# Results for crystals of space group R3c, density, minimum optical phonon frequency and longitudinal speed of sound

Below are 14 crystals of space group R3c with their density, minimum optical phonon frequency and longitudinal speed of sound. The values were calculated with SevenNet-l3i5, using SevenNet 0.13.0.

| crystal | density (g/cm³) | min. optical phonon at Γ (cm⁻¹) | longitudinal speed of sound (km/s) |
|---|---|---|---|
| Au3AsSe3 | 8.66 | 27.51 | 2.129 |
| Na3AsSe3 | 3.41 | 42.15 | 2.685 |
| RuBiO3 | 9.29 | 80.13 | 4.537 |
| HfZnO3 | 8.15 | 44.31 | 5.460 |
| HfNiO3 | 8.29 | 127.34 | 5.710 |
| NiSnO3 | 6.56 | 139.20 | 6.191 |
| InFeO3 | 6.16 | 123.27 | 6.308 |
| ZrZnO3 | 5.58 | 60.32 | 6.325 |
| ZrNiO3 | 5.61 | 145.76 | 6.641 |
| ScInO3 | 5.47 | 134.06 | 6.706 |
| AlInO3 | 5.97 | 145.21 | 6.969 |
| AlGaO3 | 5.13 | 171.99 | 8.329 |
| TiAlO3 | 4.19 | 204.28 | 8.680 |
| ScAlO3 | 3.96 | 228.38 | 8.885 |

Crystals with a higher minimum optical phonon frequency mostly have a higher longitudinal speed of sound as well, though not without exceptions. Not every pair follows the tendency. HfNiO3 has a higher minimum optical phonon frequency than ZrZnO3 (127.34 cm⁻¹ against 60.32 cm⁻¹), yet its longitudinal speed of sound of 5.710 km/s is lower than the 6.325 km/s of ZrZnO3. The mean longitudinal speed of sound is 8.216 km/s for the 4 crystals that contain aluminium and 5.269 km/s for the remainder.